This table gives change in volume per atom, maximum atomic spin moment and maximum gap near the Fermi level for 7 point defects in crystals that contain oxygen. The values are not measured. They were calculated with BEEF-vdW, using VASP 6.6.1.

```
crystal  crystal structure                      defect  change in volume (%)  max. spin moment of an atom (μB)  max. gap near the Fermi level (eV)
LiTaO3                 R3c                    12.5% Ga                 -0.12                             0.466                                3.22
MgO              rock salt  Ti-doped, cell of 54 atoms                  0.69                             1.589                                4.54
HfO2                Pca2_1                     6.25% Y                  1.36                             0.074                                4.41
TiO2              I4_1/amd   Y-doped, cell of 54 atoms                  2.50                             0.156                                1.99
Y2Si2O7               C2/m  Sr-doped, cell of 33 atoms                  2.61                             0.162                                5.00
SiO2                P3_221  Cd-doped, cell of 54 atoms                  3.03                             0.330                                4.80
WO3                 P4/ncc  Lu-doped, cell of 32 atoms                  7.05                             0.855                                0.33
```

Among these crystals, the maximum gap near the Fermi level ranges from 0.33 eV for Lu-doped WO3 to 5.00 eV for Sr-doped Y2Si2O7. The maximum atomic spin moment does not follow the maximum gap near the Fermi level in any clear way for these crystals.